Results for the band gap, electron affinity and ionisation energy of films with (110) faces

For 7 films with (110) faces, the band gap, electron affinity and ionisation energy were computed at the r2SCAN level with GPAW 26.7.0. The values are given in the table.

| crystal | crystal structure | film | band gap (eV) | electron affinity (eV) | ionisation energy (eV) |
|---|---|---|---|---|---|
| GaAs(110) | zinc blende | 6.1 Å | 0.548 | 4.7 | 5.291 |
| InSb(110) | zinc blende | 11.5 Å | 0.847 | 3.9 | 4.752 |
| CuCl(110) | zinc blende | 9.4 Å | 1.448 | 3.9 | 5.357 |
| Si3Ge(110) | Cmcm | 6.3 Å, H-capped | 1.614 | 3.4 | 4.983 |
| CuBr(110) | zinc blende | 4.0 Å | 1.758 | 3.0 | 4.778 |
| Ba2S3(110) | I4_1md | 6.2 Å | 2.007 | 2.1 | 4.126 |
| SiGeO4(110) | C222_1 | 14.9 Å | 5.000 | 3.6 | 8.593 |

Crystals with a larger band gap mostly showed a smaller electron affinity. The comparison of SiGeO4(110) with CuBr(110) ran counter to this: a band gap of 5.000 eV against 1.758 eV came with an electron affinity of 3.6 eV against 3.0 eV, so the electron affinity of SiGeO4(110) was larger. The largest band gap in the table was found for SiGeO4(110), at 5.000 eV, and the smallest for GaAs(110), at 0.548 eV.